Computed estimated Vickers hardness and transverse speed of sound of selected crystals of space group I-4m2

For 10 crystals of space group I-4m2, the estimated Vickers hardness and transverse speed of sound were calculated with MACE-MPA-0 using MACE, and the results are given below.

| crystal | estimated Vickers hardness (GPa) | transverse speed of sound (km/s) |
|---|---|---|
| GaB2PN2 | 13.7 | 4.573 |
| In5As4P | 3.3 | 2.067 |
| In5As2P3 | 3.8 | 2.283 |
| AlIn2AsP2 | 4.6 | 2.663 |
| Ga5As4P | 5.5 | 2.734 |
| Si2C | 10.9 | 4.989 |
| In3AsP2 | 3.9 | 2.328 |
| Si2Sn | 4.5 | 2.767 |
| Si8Ge3C5 | 8.0 | 3.769 |
| Al5As4P | 5.6 | 3.301 |

The highest estimated Vickers hardness belongs to GaB2PN2, at 13.7 GPa, while In5As4P has the lowest, at 3.3 GPa. The transverse speed of sound and the estimated Vickers hardness tend to rise together: a higher transverse speed of sound usually goes with a higher estimated Vickers hardness.

The tendency does not hold for Si2C and GaB2PN2. Although the transverse speed of sound of Si2C is higher (4.989 km/s against 4.573 km/s), its estimated Vickers hardness is lower (10.9 GPa against 13.7 GPa). Each step down the group in the series Al5As4P 5.6 GPa, Ga5As4P 5.5 GPa, In5As4P 3.3 GPa leads to a lower estimated Vickers hardness.